## Calculated electron affinity and ionisation energy of films that contain aluminium

The calculations covered 13 films that contain aluminium. They were done in SIESTA 5.4.2 with LDA. The table records the electron affinity and ionisation energy for each. A prior relaxation with PBE supplied the crystal structures.

| crystal | crystal structure | film | electron affinity (eV) | ionisation energy (eV) |
|---|---|---|---|---|
| Al6SbAs4P(010) | Cm | 12.3 Å | 4.4 | 5.3 |
| GaAlAs2(100) | Pmn2_1 | 8.1 Å | 3.9 | 5.5 |
| Al2GaSb3(11-20) | P3m1 | 6.6 Å | 4.8 | 4.9 |
| Li2AlGaO4(010) | C2/m | 5.8 Å | 3.5 | 6.6 |
| Al2InSb3(11-20) | P3m1 | 4.5 Å | 3.7 | 5.1 |
| Al2SbP(010) | Cm | 10.4 Å | 4.5 | 5.2 |
| Sc3AlN4(11-20) | R-3m | 4.7 Å | 3.4 | 3.4 |
| AlIn2Sb3(100) | I-4m2 | 9.2 Å | 4.0 | 4.7 |
| ScAlN2(110) | P4/mmm | 4.3 Å | 2.6 | 3.8 |
| Al2PN(11-20) | P3m1 | 3.5 Å | 3.2 | 5.8 |
| Al5AsP4(100) | I-4 | 4.4 Å | 4.6 | 5.4 |
| AlInO3(100) | C2/m | 12.8 Å | 4.8 | 7.0 |
| AlGa2In2As5(11-20) | R3m | 6.3 Å | 4.8 | 5.2 |

The ionisation energy ranged from 3.4 eV for Sc3AlN4(11-20) to 7.0 eV for AlInO3(100). Ionisation energy and electron affinity showed no clear relation in this table. The 3 crystals that contain nitrogen had a mean ionisation energy of 4.3 eV. The others averaged 5.5 eV.